# Crystals of space group Cm compared by effective electron mass and band gap

The table lists the effective electron mass and band gap of 14 crystals of space group Cm, calculated with r2SCAN in GPAW 26.7.0.

| crystal | electron mass (mₑ) | band gap (eV) |
|---|---|---|
| Zn2CdHgTe4 | 0.076 | 0.9 |
| Al3In2As4P | 0.107 | 1.5 |
| Zn3CdHg2S6 | 0.134 | 1.1 |
| CdHgS2 | 0.085 | 0.7 |
| Zn5Se2S3 | 0.166 | 2.3 |
| Mg2Zn3CdO6 | 0.257 | 1.7 |
| In2SiGeO7 | 0.320 | 3.2 |
| Cd4Te3Se | 0.095 | 0.9 |
| Be5HgTe6 | 0.373 | 2.0 |
| Al3InO6 | 0.351 | 4.0 |
| InBi3Te5Se | 0.271 | 0.6 |
| LaLu5Sc2O12 | 3.321 | 4.3 |
| Al3In3As5P | 0.102 | 1.2 |
| Mg4Te3S | 0.288 | 2.5 |

A larger effective electron mass tends to come with a larger band gap. The trend does not always hold. InBi3Te5Se has a larger effective electron mass than Al3In3As5P (0.271 mₑ against 0.102 mₑ), yet its band gap is smaller: 0.6 eV compared with 1.2 eV. LaLu5Sc2O12 and Zn2CdHgTe4 mark the two ends of the range in effective electron mass, with 3.321 mₑ and 0.076 mₑ.